# Band gaps of crystals of space group P6_3mc

For 13 crystals of space group P6_3mc, the table gives the band gaps as calculated in FLEUR at the LDA (VWN) level. All structures had been relaxed beforehand with PBE+D3(BJ). No calculation is needed for the mean atomic mass, since the formula determines it.

```
crystal  mean atomic mass (u)  band gap (eV)
SnO2                     50.2          1.491
BiTeCl                  124.0          1.065
HfS2                     80.9          0.776
NbSeS                    68.0          0.000
MoPI                     84.6          0.000
GaInS2                   62.2          0.749
MgI2                     92.7          3.217
WTeS                    114.5          0.462
ReSeS                    99.1          0.000
GaInSe2                  85.6          0.213
PbI2                    153.7          2.018
NbSeO                    62.6          0.000
GaS                      50.9          1.301
```

Averaged over the 4 crystals that contain selenium, the band gap is 0.053 eV. For the rest it is 1.231 eV. The band gap does not follow the mean atomic mass in any clear way here.